Calculated c-axis product of resistivity and mean free path, elastic constant C13, elastic constant C12 and Drude plasma energy of crystals of three elements

Here you will find 7 crystals of three elements, each with its c-axis product of resistivity and mean free path, elastic constant C13, elastic constant C12 and Drude plasma energy. None of these values are measured. They come from PBEsol calculations run in the unnamed plane-wave code.

| crystal | structure | c-axis product of resistivity and mean free path (×10⁻¹⁶ Ω m²) | C13 (GPa) | C12 (GPa) | Drude plasma energy (eV) |
|---|---|---|---|---|---|
| BaMgGa3 | I-4m2 | 24.48 | 32 | 33.85 | 3.979 |
| NbPtMo2 | P4/mmm | 5.02 | 225 | 259.52 | 7.399 |
| TaWC | R3m | 9.41 | 206 | 156.22 | 5.587 |
| InCu2Sn | P-6m2 | 11.32 | 66 | 86.71 | 7.880 |
| AlCu2Pt | I-4m2 | 6.63 | 169 | 156.75 | 6.892 |
| Ta3VC2 | P3m1 | 32.12 | 141 | 153.55 | 2.649 |
| YPd2Si2 | I4/mmm | 7.46 | 128 | 74.91 | 5.421 |

As a rule, the elastic constant C12 is higher where the elastic constant C13 is higher. This is a tendency, not a strict law. TaWC and AlCu2Pt are an example where the tendency fails: the elastic constant C13 of TaWC is higher (206 GPa against 169 GPa), and still its elastic constant C12, 156.22 GPa, is lower than the 156.75 GPa found for AlCu2Pt. Of the crystals listed, NbPtMo2 has the highest elastic constant C13 (225 GPa) and BaMgGa3 the lowest (32 GPa).